The values in the table were obtained from PET-OMAD-S calculations in UPET and cover the longitudinal speed of sound, mean nearest-neighbour distance, shear modulus and Debye temperature of 10 crystals of three elements.

\begin{tabular}{lrrrrr}
\hline
crystal & structure & longitudinal speed of sound (km/s) & mean nearest-neighbour distance (Å) & shear modulus (GPa) & elastic Debye temperature (K) \\
\hline
RbKBr2 & P4/mmm & 2.8 & 3.36 & 7.32 & 151.4 \\
Rb4BrCl3 & Pm-3m & 2.9 & 3.31 & 8.01 & 163.2 \\
K5Na3S4 & P-43m & 4.3 & 3.04 & 8.67 & 234.2 \\
CsLi3F4 & Pm-3m & 4.7 & 2.54 & 19.38 & 337.2 \\
GeSn2Se4 & C2/m & 3.5 & 2.73 & 19.88 & 208.5 \\
AgPtBi2 & P-3m1 & 3.0 & 2.82 & 23.90 & 160.8 \\
SrCaSi4 & P2/c & 5.8 & 2.57 & 37.12 & 409.9 \\
Mg3ZnO4 & Cm & 7.1 & 1.97 & 41.25 & 501.1 \\
Zr4CN3 & Pm-3m & 7.6 & 2.29 & 141.33 & 637.4 \\
Ta3NbN4 & C2 & 6.5 & 2.21 & 195.48 & 571.4 \\
\hline
\end{tabular}

The mean nearest-neighbour distance ranged from 1.97 Å for Mg3ZnO4 to 3.36 Å for RbKBr2, so these two crystals had the smallest and the largest mean nearest-neighbour distance in the set. Across the table, the mean nearest-neighbour distance was generally smaller for crystals whose longitudinal speed of sound was higher. The tendency did not hold for K5Na3S4 and GeSn2Se4. Although the longitudinal speed of sound of K5Na3S4 was higher (4.3 km/s, compared with 3.5 km/s), its mean nearest-neighbour distance came out larger (3.04 Å, compared with 2.73 Å).